Calculated formation energy and volume per atom of crystals of space group I4/mmm

For 9 crystals of space group I4/mmm, the formation energy and volume per atom were calculated with SevenNet-0 using SevenNet. The results are given below. Unlike the other columns, the mean atomic mass follows directly from the formula.

```
crystal    formation energy (eV/atom)  volume per atom (Å³)  mean atomic mass (u)
Cs2HgPdI6                     -0.9295                 45.30                133.42
BaNi2As2                      -0.6849                 20.39                 80.91
Ca4CI4                        -1.0577                 29.51                 75.55
MnNi4Ge3                      -0.1174                 12.37                 63.45
Si2Sn                          0.3118                 20.52                 58.29
Sc2CuS4                       -1.0288                 18.81                 40.24
Al6CoNi2                      -0.4918                 14.92                 37.58
MnAl4Ni                       -0.3850                 15.39                 36.93
Ca2NbO4                       -2.7439                 13.96                 33.87
```

Where the volume per atom is larger, the mean atomic mass is usually higher as well. The tendency does not hold for MnAl4Ni and MnNi4Ge3. Although MnAl4Ni has the larger volume per atom, 15.39 Å³ compared with 12.37 Å³, its mean atomic mass of 36.93 u is lower than the 63.45 u of MnNi4Ge3. The mean volume per atom is 15.77 Å³ among the 4 crystals that contain nickel and 25.62 Å³ among the others.